**Calculated mean nearest-neighbour distance and surface energy for films that contain fluorine**

Below are 11 films that contain fluorine. Their mean nearest-neighbour distance and surface energy come from PET-MAD-S 1.6 calculations carried out in UPET.

```
crystal       crystal structure    film  mean nearest-neighbour distance (Å)  surface energy (J/m²)
RbNaF2(110)              P4/mmm  13.2 Å                                 2.47                    0.0
Cs2IF(100)               P4/mbm   4.4 Å                                 3.05                    0.2
KLuF4(11-20)               R-3m   3.9 Å                                 2.18                    0.4
HfNF(001)                   P-1   5.3 Å                                 2.01                    1.3
CaCdF4(101)              P4/mmm   9.5 Å                                 2.32                    0.5
CaF2(111)              fluorite   9.6 Å                                 2.34                    0.5
MgF2(100)                rutile   4.6 Å                                 1.92                    0.9
SrF2(111)              fluorite   9.9 Å                                 2.49                    0.5
CaZnF4(001)              I4_1/a   5.5 Å                                 1.97                    0.6
PbClF(100)               P4/nmm  10.2 Å                                 2.59                    0.4
InCuF4(100)                C2/m  10.3 Å                                 2.02                    1.0
```

A larger mean nearest-neighbour distance tends to go with a lower surface energy in this table. The tendency does not hold for SrF2(111) and KLuF4(11-20). Although SrF2(111) has the larger mean nearest-neighbour distance, 2.49 Å compared with 2.18 Å, its surface energy of 0.5 J/m² is higher than the 0.4 J/m² of KLuF4(11-20). HfNF(001) and MgF2(100) also do not follow the rule. Judged by mean nearest-neighbour distance, HfNF(001) ranks above MgF2(100) (2.01 Å against 1.92 Å), whereas its surface energy is higher than that of MgF2(100), at 1.3 J/m² compared with 0.9 J/m². The largest mean nearest-neighbour distance belongs to Cs2IF(100), at 3.05 Å. The smallest belongs to MgF2(100), at 1.92 Å.